## Table: mean nearest-neighbour distance and density of states near the Fermi level of films that contain cobalt

Here we look at 11 films that contain cobalt. For each one the table gives mean nearest-neighbour distance and density of states near the Fermi level, calculated with r2SCAN using the unnamed code.

```
crystal               crystal structure                     film  mean nearest-neighbour distance (Å)  DOS within 0.2 eV of the Fermi level (states/eV per atom)
Co3Ni5Pt2Si20(11-20)                  –   9 Å, Pt at the surface                                2.308                                                       0.25
Co2MoB4(001)                          –  12 Å, Co at the surface                                1.923                                                       0.36
Mn5Al3Co10Si2(110)                    –  10 Å, Si at the surface                                2.383                                                       0.38
CoPdO2(10-10)                      R-3m                    6.6 Å                                1.863                                                       0.40
CoNi2Si6(100)                    I4/mmm                    3.8 Å                                2.249                                                       0.45
Fe3Co5Ag2(110)                        –  10 Å, Ag at the surface                                2.431                                                       0.54
TaAlCo2(110)                    Heusler                    6.2 Å                                2.493                                                       0.58
AlCo(110)                     CsCl type                    8.0 Å                                2.411                                                       0.60
Al5CoRu4(110)                    P4/mmm                    6.3 Å                                2.532                                                       0.72
CoRe3(10-10)                          –   9 Å, Re at the surface                                2.589                                                       0.84
HfCo2Si2(100)                    I4/mmm                    7.4 Å                                2.317                                                       0.84
```

The largest mean nearest-neighbour distance in this set belongs to CoRe3(10-10), and the smallest mean nearest-neighbour distance belongs to CoPdO2(10-10). Their values are 2.589 Å and 1.863 Å. Compare the columns for density of states near the Fermi level and mean nearest-neighbour distance. Where the density of states near the Fermi level is higher, the mean nearest-neighbour distance is mostly larger too. The tendency does not hold everywhere. Take HfCo2Si2(100) and TaAlCo2(110). The density of states near the Fermi level of HfCo2Si2(100) is 0.84 states/eV per atom and that of TaAlCo2(110) is 0.58 states/eV per atom, so HfCo2Si2(100) has the higher density of states near the Fermi level. Even so, the mean nearest-neighbour distance of HfCo2Si2(100) is smaller than that of TaAlCo2(110), 2.317 Å compared with 2.493 Å.